Computed density and mean nearest-neighbour distance for crystals that contain zinc

Calculations with PET-OMAD-S in UPET gave the density and mean nearest-neighbour distance listed here for 16 crystals that contain zinc. The mean atomic mass needed no calculation beyond the formula.

| crystal | structure | mean atomic mass (u) | density (g/cm³) | mean nearest-neighbour distance (Å) |
|---|---|---|---|---|
| ZnAu3 | P-6m2 | 164 | 16.75 | 2.72 |
| HgZnTe2 | P-4m2 | 130 | 6.94 | 2.69 |
| Ca3Zn4As4 | Immm | 62 | 5.14 | 2.65 |
| ZnCu | P4/mmm | 64 | 8.70 | 2.55 |
| Zn3HgTe2Se2 | P3m1 | 101 | 6.31 | 2.55 |
| Zn3Cd3SnSe7 | R3m | 86 | 5.40 | 2.53 |
| ZnCdAsCl | R3m | 72 | 4.69 | 2.50 |
| Zn3CdTeSeS2 | Cm | 72 | 5.13 | 2.41 |
| YZn3As2P | P-6m2 | 67 | 4.37 | 2.39 |
| Zn3Cd2S5 | R3m | 58 | 4.52 | 2.36 |
| Ca2ZnCl2O2 | I4/mmm | 35 | 3.68 | 2.31 |
| ZnBeS2 | R3m | 35 | 3.45 | 2.15 |
| ZnSnO3 | R-3 | 46 | 6.75 | 2.03 |
| MgZnW2O6 | R3 | 55 | 8.72 | 1.98 |
| ZnCuH2 | P4/mmm | 33 | 6.67 | 1.90 |
| ZnGeN2 | P3m1 | 42 | 5.99 | 1.87 |

A higher mean atomic mass tended to go with a larger mean nearest-neighbour distance. This did not hold for ZnCdAsCl and Ca3Zn4As4. ZnCdAsCl had a higher mean atomic mass (72 u, against 62 u for Ca3Zn4As4), and yet its mean nearest-neighbour distance was smaller: 2.50 Å against 2.65 Å. The tendency also failed for MgZnW2O6 and Ca2ZnCl2O2. Here MgZnW2O6 was the crystal with the higher mean atomic mass, 55 u compared with 35 u, and still its mean nearest-neighbour distance was smaller than that of Ca2ZnCl2O2: 1.98 Å against 2.31 Å. For mean nearest-neighbour distance, the extremes were ZnAu3 at 2.72 Å and ZnGeN2 at 1.87 Å.